## Crystals that contain sulfur and their elastic constant C11, band gap and density

I calculated the elastic constant C11, band gap and density of 8 crystals that contain sulfur with WC, running SIESTA 5.4.2, and set out the values in the table below. The column of mean atomic masses stands apart from the others: its values follow from the composition alone.

| crystal | structure | C11 (GPa) | mean atomic mass (u) | band gap (eV) | density (g/cm³) |
|---|---|---|---|---|---|
| Na3SI | Pm-3m | 47.9 | 46 | 2.5 | 2.57 |
| CuAsS2 | P3m1 | 143.9 | 51 | 0.5 | 4.64 |
| CdS | wurtzite | 91.3 | 72 | 1.3 | 4.90 |
| Mg3SO2 | P-3m1 | 221.0 | 23 | 0.2 | 3.13 |
| ScS | rock salt | 279.1 | 39 | 0.0 | 3.74 |
| LaS | rock salt | 223.5 | 85 | 0.0 | 5.72 |
| ZnCd3S4 | P-43m | 84.2 | 66 | 1.3 | 4.69 |
| Zn3CdSeS3 | P3m1 | 101.7 | 60 | 0.8 | 4.65 |

I find that band gap and elastic constant C11 tend to move in opposite directions: where the band gap is larger, the elastic constant C11 is usually lower. If I take only the 3 crystals that contain cadmium, the mean elastic constant C11 comes to 92.4 GPa. The remaining crystals give a mean of 183.1 GPa. The highest elastic constant C11 in the table belongs to ScS and the lowest to Na3SI.

The band gaps reported here come from WC, which usually underestimates them compared with measurement.